## Table of density, formation energy and minimum direct gap for crystals of two elements

This table covers 11 crystals of two elements. It gives their density, formation energy and minimum direct gap, calculated with AM05. The program was SIESTA.

| crystal | density (g/cm³) | formation energy (eV/atom) | minimum direct gap (eV) |
|---|---|---|---|
| SiO2 (Cmcm) | 1.828 | −2.7011 | 6.24 |
| HfO2 (P2_1/c) | 10.238 | −3.6055 | 4.01 |
| CdS (wurtzite) | 4.735 | −0.5975 | 1.34 |
| AlN (rock salt) | 4.086 | −1.4351 | 5.70 |
| SiO2 (fluorite) | 4.241 | −1.7306 | 1.90 |
| YN (P6_3/mmc) | 5.054 | −1.8698 | 0.85 |
| MgS (rock salt) | 2.636 | −1.4531 | 3.68 |
| AlSb (zinc blende) | 4.159 | −0.1051 | 1.51 |
| AlN (zinc blende) | 3.235 | −1.4750 | 4.23 |
| Cu2O (Pn-3m) | 6.251 | −0.2787 | 0.50 |
| MgF2 (rutile) | 3.026 | −3.5450 | 6.67 |

As a rule, the minimum direct gap is smaller where the density is higher. The rule is not strict. An exception: HfO2 has a higher density than CdS (10.238 g/cm³ against 4.735 g/cm³). Its minimum direct gap is larger all the same (4.01 eV against 1.34 eV). The density is almost equal for AlN (rock salt) (4.086 g/cm³) and AlSb (4.159 g/cm³). The minimum direct gap is not: 5.70 eV against 1.51 eV.